Crystals that contain palladium, Fermi velocity and density of states near the Fermi level from calculation

For 15 crystals that contain palladium, Fermi velocity and density of states near the Fermi level were computed at the r2SCAN level using GPAW and are summarized in the table. The calculations used structures relaxed at the PBEsol level. Mean atomic masses are derived from the formulae and do not result from the calculations.

```
crystal                mean Fermi velocity (×10⁵ m/s)  mean atomic mass (u)  DOS within 0.2 eV of the Fermi level (states/eV per atom)
Ni2Pd (Immm)                                      3.0                    75                                                      1.236
HfAlPd2 (Heusler)                                 5.0                   105                                                      0.552
AuPd3 (Cu3Au type)                                3.2                   129                                                      1.110
LuPd3 (Cu3Au type)                                4.8                   124                                                      0.467
HfGaPd2 (Heusler)                                 4.7                   115                                                      0.533
NiPdSi (half-Heusler)                             7.4                    64                                                      0.547
PdPt3 (Cmmm)                                      3.4                   173                                                      1.720
Fe2CoPd (I4/mmm)                                  3.6                    69                                                      0.821
LiHfPd2 (Heusler)                                 6.3                   100                                                      0.562
Fe2Pd (Immm)                                      4.1                    73                                                      0.716
ZnPd (P4/mmm)                                    12.1                    86                                                      0.201
MgCuPdSn (F-43m)                                 11.6                    78                                                      0.233
ScInPd2 (Heusler)                                 6.9                    93                                                      0.465
Al2CuPd (P-3m1)                                   8.7                    56                                                      0.424
ScAlPd2 (Heusler)                                 6.8                    71                                                      0.443
```

- Among the listed crystals, density of states near the Fermi level is highest for PdPt3 (1.720 states/eV per atom) and lowest for ZnPd (0.201 states/eV per atom).
- In most cases the density of states near the Fermi level is lower where the Fermi velocity is higher.
- For LiHfPd2 and HfGaPd2 the trend does not hold: LiHfPd2 has the higher Fermi velocity (6.3 ×10⁵ m/s, 4.7 ×10⁵ m/s for HfGaPd2), and its density of states near the Fermi level of 0.562 states/eV per atom is higher than the 0.533 states/eV per atom of HfGaPd2.
- NiPdSi and LuPd3 also depart from the trend. NiPdSi has the higher Fermi velocity (7.4 ×10⁵ m/s against 4.8 ×10⁵ m/s), but its density of states near the Fermi level is higher than that of LuPd3 (0.547 states/eV per atom against 0.467 states/eV per atom).